### Calculated volume per atom and density of crystals of space group P-1

This brief covers 18 crystals of space group P-1. Their volume per atom and density, as listed in the table, were calculated with PBE in VASP. The mean atomic mass requires no calculation beyond the formula and is given for reference.

| crystal | mean atomic mass (u) | volume per atom (Å³) | density (g/cm³) |
|---|---|---|---|
| Ba | 137 | 64.5 | 3.5 |
| Br | 80 | 47.5 | 2.8 |
| CsH2 | 45 | 39.0 | 1.9 |
| Na | 23 | 36.9 | 1.0 |
| Tl | 204 | 32.6 | 10.4 |
| Hg | 201 | 31.0 | 10.8 |
| Sn | 119 | 27.6 | 7.1 |
| WCl2F4 | 47 | 25.0 | 3.1 |
| Mg2CdS3 | 43 | 18.9 | 3.8 |
| HoAuF4 | 73 | 18.8 | 6.5 |
| SnO2 | 50 | 16.3 | 5.1 |
| Zn3Al | 56 | 16.1 | 5.8 |
| W | 184 | 15.9 | 19.2 |
| Si4P | 29 | 15.9 | 3.0 |
| Os | 190 | 14.3 | 22.1 |
| HfBe2Si2 | 51 | 14.2 | 5.9 |
| MgH2 | 9 | 13.7 | 1.1 |
| SnO3 | 42 | 13.7 | 5.1 |

Among the crystals listed, Os has the highest density (22.1 g/cm³) and Na the lowest (1.0 g/cm³). As a rule, though not without exception, the crystals with a higher mean atomic mass also show a higher density. Br and SnO3 run against this tendency. The mean atomic mass of Br is higher (80 u against 42 u), yet its density is lower (2.8 g/cm³ against 5.1 g/cm³). Density is the mean atomic mass divided by the volume per atom. For Br, the heavier atoms are outweighed by a larger volume per atom, 47.5 Å³ compared with 13.7 Å³ for SnO3, and Br is therefore the less dense crystal.